Below are the calculated minimum direct gaps of 14 crystals that contain indium. The calculations used mBJ as implemented in VASP 6.6.1. The calculations start from structures that had previously been relaxed with PBEsol. The mean atomic mass depends only on the formula of a crystal and is therefore not part of the calculated results.

```
crystal    structure  minimum direct gap (eV)  mean atomic mass (u)
InCuW2O8        C2/c                    0.767                    56
Al5InSb6          Pm                    1.650                    82
InS             Pnnm                    2.359                    73
AlIn3O6           Cm                    3.079                    47
AlGaIn2O6       Imm2                    4.476                    42
AlInP2           R3m                    2.478                    51
VInO4         I4_1/a                    2.854                    38
In2SbAs        P-4m2                    0.254                   107
LiInSe2         R-3m                    1.870                    70
GaInSbAs        Pmm2                    0.287                    95
Sc2AlInN4       Pmm2                    2.425                    36
RbInSe2         R-3m                    2.632                    90
InCuW2O8          P2                    0.651                    56
AlInP2         P-4m2                    2.531                    51
```

As a rule, though not without exceptions, the mean atomic mass is lower for crystals whose minimum direct gap is larger. The tendency does not hold for RbInSe2 and InCuW2O8 (C2/c). Although the minimum direct gap of RbInSe2 is larger (2.632 eV compared with 0.767 eV), its mean atomic mass of 90 u is higher than the 56 u of InCuW2O8 (C2/c). Separating the table into crystals that contain antimony and those that do not gives mean minimum direct gaps of 0.730 eV for the 3 in the first group and 2.375 eV for the rest.